Table of Fermi velocity and density for crystals of space group P3m1

The table lists the Fermi velocity and density of 8 crystals of space group P3m1, calculated with rev-vdW-DF2 in CP2K. Unlike the other columns, the mean atomic mass is fixed by the formula alone.

| crystal | mean atomic mass (u) | mean Fermi velocity (×10⁵ m/s) | density (g/cm³) |
|---|---|---|---|
| AlBCS | 20.5 | 6.5 | 2.82 |
| AlBSeC | 32.2 | 9.5 | 4.25 |
| TiMoCN | 42.5 | 2.5 | 6.85 |
| HfVCN | 63.9 | 4.2 | 10.34 |
| TaPF | 77.0 | 3.7 | 7.65 |
| NbBiBr | 127.3 | 3.6 | 8.21 |
| CuAuSnBi | 147.1 | 7.9 | 10.50 |
| AuBiTe2 | 165.3 | 4.2 | 7.33 |

The density ranges from 2.82 g/cm³ for AlBCS to 10.50 g/cm³ for CuAuSnBi. Sorting by mean atomic mass shows a tendency: a higher mean atomic mass is usually paired with a higher density. Compare AuBiTe2 and HfVCN. The mean atomic mass is 165.3 u for AuBiTe2 and 63.9 u for HfVCN, and the density is 7.33 g/cm³ for AuBiTe2 and 10.34 g/cm³ for HfVCN. The crystal with the higher mean atomic mass thus has the lower density, against the tendency. Volume per atom: 37.43 Å³ for AuBiTe2, 10.26 Å³ for HfVCN. This explains why AuBiTe2 is less dense than HfVCN despite its heavier atoms, as density equals mean atomic mass over volume per atom. For the 4 crystals that contain carbon, the mean density is 6.06 g/cm³, compared with 8.42 g/cm³ for the others. Some of these crystals exist only on paper, and calculations of this kind do not show which ones can be made.